For each of 8 crystals of four elements, the table gives elastic constant C12, density and elastic constant C44. The values come from calculations with PET-OMat-S, carried out in UPET.

```
crystal	structure	C12 (GPa)	density (g/cm³)	C44 (GPa)
MnGaCuPt	F-43m	149.4	11.3	74.29
Zr2Hf2CN3	R3m	135.3	10.1	160.15
Ni2Ru2SiGe	P3m1	191.8	9.3	59.70
NiMoPb2O6	Fm-3m	107.4	8.6	63.99
Mn2CoCuSn2	P-6m2	135.4	8.4	23.91
ErYGaCd	F-43m	51.9	7.5	47.68
Al3CoNiRu	P4mm	133.5	6.7	114.25
Ca6AsPN2	P4/mmm	21.4	2.9	48.71
```

A higher elastic constant C12 mostly goes with a higher density in this set. Against the trend, Ni2Ru2SiGe, although its elastic constant C12 (191.8 GPa) is higher than that of MnGaCuPt (149.4 GPa), has a density of 9.3 g/cm³, which is lower than the 11.3 g/cm³ of MnGaCuPt.

Of all entries, Ni2Ru2SiGe has the highest elastic constant C12, 191.8 GPa, and Ca6AsPN2 the lowest elastic constant C12, 21.4 GPa. For Zr2Hf2CN3 and Al3CoNiRu, the elastic constant C12 is 135.3 GPa and 133.5 GPa respectively, nearly the same, whereas the density is 10.1 g/cm³ and 6.7 g/cm³.